**Ionisation energy, electron affinity and minimum direct gap of films that contain tellurium**

The table lists the ionisation energy, electron affinity and minimum direct gap of 10 films that contain tellurium. All values were calculated with HSE06@PBE in GPAW. The crystal structures were relaxed beforehand with PBE.

<table>
<tr><th>crystal</th><th>crystal structure</th><th>film</th><th>ionisation energy (eV)</th><th>electron affinity (eV)</th><th>minimum direct gap (eV)</th></tr>
<tr><td>Ge2SnTe3(010)</td><td>Cm</td><td>6.5 Å</td><td>5.02</td><td>4.18</td><td>1.0</td></tr>
<tr><td>Ge2SnTe2S(010)</td><td>Cm</td><td>6.3 Å</td><td>4.97</td><td>4.03</td><td>1.2</td></tr>
<tr><td>ZnCdTeSe(11-20)</td><td>R3m</td><td>6.6 Å</td><td>6.00</td><td>3.74</td><td>2.3</td></tr>
<tr><td>Pb3TeSe2(100)</td><td>Immm</td><td>8.9 Å</td><td>4.90</td><td>3.62</td><td>1.3</td></tr>
<tr><td>Zn3Te2S(010)</td><td>Cm</td><td>12.6 Å</td><td>5.76</td><td>3.55</td><td>2.2</td></tr>
<tr><td>Zn4Te2SeS(010)</td><td>Cm</td><td>10.4 Å</td><td>6.05</td><td>3.47</td><td>2.6</td></tr>
<tr><td>MgCdTe2(11-20)</td><td>P3m1</td><td>9.3 Å</td><td>6.11</td><td>3.44</td><td>2.7</td></tr>
<tr><td>ZnCdHgTe3(010)</td><td>Imm2</td><td>4.6 Å</td><td>5.67</td><td>3.40</td><td>2.3</td></tr>
<tr><td>TlAgTe(010)</td><td>Pnma</td><td>9.9 Å</td><td>5.18</td><td>3.38</td><td>1.8</td></tr>
<tr><td>Mg2ZnTe2S(11-20)</td><td>P3m1</td><td>4.3 Å</td><td>6.34</td><td>3.00</td><td>3.3</td></tr>
</table>

Ge2SnTe3(010) has the largest electron affinity, with 4.18 eV. Mg2ZnTe2S(11-20) has the smallest, with 3.00 eV. Crystals with a larger minimum direct gap mostly have a smaller electron affinity.

The tendency does not hold for Zn4Te2SeS(010) and TlAgTe(010). The minimum direct gap of Zn4Te2SeS(010) is 2.6 eV, that of TlAgTe(010) is 1.8 eV. The electron affinity of Zn4Te2SeS(010) is 3.47 eV, that of TlAgTe(010) is 3.38 eV, so it is larger for Zn4Te2SeS(010). Take the 5 crystals that contain zinc. Their electron affinities average 3.43 eV. The remaining crystals average 3.73 eV.